**Crystals that contain scandium: minimum direct gap, volume per atom and density**

The table below lists minimum direct gap, volume per atom and density for 6 crystals that contain scandium. These are calculated values, obtained with r2SCAN using the unnamed plane-wave code.

| crystal | structure | minimum direct gap (eV) | volume per atom (Å³) | density (g/cm³) |
|---|---|---|---|---|
| ScAlGa2N4 | P-42m | 3.362 | 11.9 | 4.678 |
| YScO3 | Cm | 4.387 | 13.6 | 4.455 |
| Sc3AlN4 | I4/mmm | 0.768 | 10.7 | 4.225 |
| Cs2ScAgCl6 | Fm-3m | 3.670 | 28.7 | 3.655 |
| ScB3N4 | P-43m | 3.991 | 7.8 | 3.551 |
| ScBiO4 | I-4 | 2.787 | 26.7 | 3.296 |

In this table there is no clear relation between the volume per atom and the density. Density is the mean atomic mass divided by the volume per atom. With the mass in u and the volume in Å³, multiply by 1.6605 to get g/cm³. The density is highest for ScAlGa2N4, with 4.678 g/cm³, and lowest for ScBiO4, with 3.296 g/cm³.